Results for sheets that contain selenium: mean nearest-neighbour distance and effective hole mass

Calculations with rev-vdW-DF2 in VASP 6.6.1 gave the mean nearest-neighbour distance and effective hole mass of the 10 sheets that contain selenium shown below.

```
crystal	form	mean nearest-neighbour distance (Å)	hole mass (mₑ)
PdPtSe2S2	2 layers	2.31	1.2
GeSe	2 layers	2.56	1.4
AlSe	4 layers	2.47	0.9
BiSb5Te7Se2	single layer	2.98	0.4
PtMoSnSe6	single layer	2.53	0.5
GeSnSeS	2 layers	2.55	0.5
WMoSe4	single layer	2.54	0.6
GaInSeS	2 layers	2.47	2.5
Zr2Se3S	3 layers	2.63	0.2
ZrHf2Se6	single layer	2.67	0.2
```

Where the mean nearest-neighbour distance is larger, the effective hole mass is mostly smaller. Compare GeSe and PtMoSnSe6. The mean nearest-neighbour distance is larger for GeSe (2.56 Å) than for PtMoSnSe6 (2.53 Å), while the effective hole mass is larger for GeSe (1.4 mₑ) than for PtMoSnSe6 (0.5 mₑ).